Results for crystals that contain niobium: volume per atom and Fermi velocity

Below are 14 crystals that contain niobium. Their volume per atom and Fermi velocity come from optB88-vdW calculations run in VASP 6.6.1.

| crystal | structure | volume per atom (Å³) | mean Fermi velocity (×10⁵ m/s) |
|---|---|---|---|
| TaNbW2 | Heusler | 16.970 | 6.9 |
| NbMo | CsCl type | 16.788 | 8.4 |
| TiNbAl2 | Heusler | 16.476 | 3.2 |
| NbMo3 | Cmmm | 16.299 | 7.0 |
| NbSi | Cmmm | 16.180 | 6.8 |
| NbP | WC type | 16.170 | 3.0 |
| TaNbRu2 | P4/mmm | 16.116 | 3.8 |
| NbIr | P4/mmm | 16.085 | 6.2 |
| TiNbSi2 | Heusler | 15.586 | 3.2 |
| NbIr3 | Cu3Au type | 15.255 | 5.9 |
| Nb2CN | P3m1 | 13.946 | 3.4 |
| HfNbN2 | P-6m2 | 11.533 | 3.3 |
| TiNbN2 | P-6m2 | 10.521 | 2.2 |
| NbCrN2 | P-6m2 | 9.796 | 2.1 |

As a tendency, the crystals with the larger volumes per atom are also those with the higher Fermi velocities, with some exceptions. This does not hold for TiNbAl2 against NbIr. With 16.476 Å³ its volume per atom is larger than the 16.085 Å³ of NbIr, but its Fermi velocity is lower: 3.2 ×10⁵ m/s compared with 6.2 ×10⁵ m/s.

NbP and NbIr3 likewise do not follow the pattern. NbP has a larger volume per atom than NbIr3 (16.170 Å³ and 15.255 Å³), while its Fermi velocity is lower, at 3.0 ×10⁵ m/s for NbP and 5.9 ×10⁵ m/s for NbIr3. Averaged over the 4 crystals that contain nitrogen, the volume per atom is 11.449 Å³. Over the rest it is 16.192 Å³.